Here we compare 11 silicon vacancies in crystals that contain oxygen by their gap between filled and empty levels, maximum shift of a host atom and outward shift of the neighbours. The values are not measured but calculated, with PBEsol in VASP.

| crystal | crystal structure | defect | gap between filled and empty levels (eV) | max. shift of a host atom (Å) | mean outward shift of neighbours (Å) |
|---|---|---|---|---|---|
| Al2SiO5 | P-1 | Si vacancy (site 1 of 2), cell of 31 atoms | 0.102 | 0.23 | 0.162 |
| LaNbSi2O8 | I-4m2 | Si vacancy (site 2 of 2), cell of 35 atoms | 1.335 | 0.55 | -0.219 |
| Si2GeSnO8 | Cmmm | Si vacancy, cell of 23 atoms | 0.000 | 0.29 | 0.157 |
| Si3GeO8 | P-4 | Si vacancy (site 2 of 2), cell of 23 atoms | 0.210 | 0.20 | 0.085 |
| SnSiO4 | Cmmm | Si vacancy, cell of 23 atoms | 0.000 | 0.36 | 0.207 |
| SiGeO4 | C222_1 | Si vacancy, cell of 23 atoms | 1.230 | 0.60 | -0.268 |
| Si3Bi4O12 | I-43d | Si vacancy, cell of 37 atoms | 0.000 | 0.59 | 0.218 |
| LaTaSi2O8 | I-4m2 | Si vacancy (site 1 of 2), cell of 35 atoms | 1.863 | 0.53 | -0.223 |
| MgSiO3 | C2/m | Si vacancy, cell of 29 atoms | 0.000 | 0.90 | 0.242 |
| HfSi3O8 | C2 | Si vacancy (site 2 of 2), cell of 23 atoms | 3.342 | 1.35 | -0.072 |
| SiO2 | C2 | Si vacancy (site 1 of 2), cell of 35 atoms | 0.498 | 0.95 | -0.167 |

Of all the crystals listed, the Si vacancy in MgSiO3 has the largest outward shift of the neighbours (0.242 Å) and the Si vacancy in SiGeO4 the smallest (-0.268 Å). On the whole, the gap between filled and empty levels is smaller where the outward shift of the neighbours is larger, though the tendency is not without exceptions. The tendency has exceptions. One is the Si vacancy in HfSi3O8, which has a larger outward shift of the neighbours than the Si vacancy in SiGeO4 (-0.072 Å against -0.268 Å) but a gap between filled and empty levels of 3.342 eV, larger than the 1.230 eV of the Si vacancy in SiGeO4.